# Results for crystals of space group P-4m2 that contain chlorine: volume per atom and band gap

Values of volume per atom and band gap for 6 crystals of space group P-4m2 that contain chlorine are given below. They were calculated with GPAW at the PBE level.

<table>
<tr><th>crystal</th><th>volume per atom (Å³)</th><th>band gap (eV)</th></tr>
<tr><td>Ni2PCl</td><td>15.94</td><td>0.00</td></tr>
<tr><td>Cs2Li2BrCl3</td><td>30.81</td><td>4.58</td></tr>
<tr><td>Cs2Pb2Br3Cl3</td><td>40.54</td><td>1.91</td></tr>
<tr><td>Ba2HCl2F</td><td>23.96</td><td>3.93</td></tr>
<tr><td>Cu2NCl</td><td>15.10</td><td>0.00</td></tr>
<tr><td>CuAgCl2</td><td>23.56</td><td>0.33</td></tr>
</table>

Where the volume per atom is larger, the band gap is mostly larger too. An exception: Cs2Pb2Br3Cl3 has a larger volume per atom than Cs2Li2BrCl3 (40.54 Å³ against 30.81 Å³), yet its band gap of 1.91 eV is smaller than the 4.58 eV of Cs2Li2BrCl3. Ba2HCl2F and CuAgCl2 have nearly the same volume per atom, 23.96 Å³ and 23.56 Å³. Their band gaps differ clearly: 3.93 eV against 0.33 eV.